Mean nearest-neighbour distance and Poisson's ratio in crystals that contain antimony from calculations

For 12 crystals that contain antimony, the mean nearest-neighbour distance and Poisson's ratio were calculated with LDA. The calculations were done in CP2K. The table shows the results.

| crystal | structure | mean nearest-neighbour distance (Å) | Poisson's ratio |
|---|---|---|---|
| B2SbAs | P-4m2 | 2.123 | 0.1570 |
| GaBSbP | P3m1 | 2.134 | 0.2063 |
| Ca3SbCl3 | Pm-3m | 2.906 | 0.2352 |
| ScSbTe2Se | R3m | 2.839 | 0.2384 |
| Bi2Sb2Te5Se | Pm | 2.954 | 0.2424 |
| Ca2AlSb | Amm2 | 2.948 | 0.2428 |
| Sb2Te3 | R-3m | 3.027 | 0.2430 |
| Al4SbAs3 | Amm2 | 2.464 | 0.2579 |
| Al2GaInSb4 | P-4m2 | 2.659 | 0.2665 |
| AlGaIn2Sb2As2 | Pmm2 | 2.559 | 0.2811 |
| In4Sb2AsP | I-4 | 2.620 | 0.2953 |
| KSbO3 | R-3 | 2.117 | 0.3010 |

I could not find a clear trend between the Poisson's ratio and the mean nearest-neighbour distance in this table. The Poisson's ratio ranges from 0.1570 for B2SbAs to 0.3010 for KSbO3. The 3 crystals that contain indium have a mean Poisson's ratio of 0.2810. The other crystals have a mean Poisson's ratio of 0.2360.

Calculations of this kind do not show whether all of these crystals can be made. Some of them exist only on paper.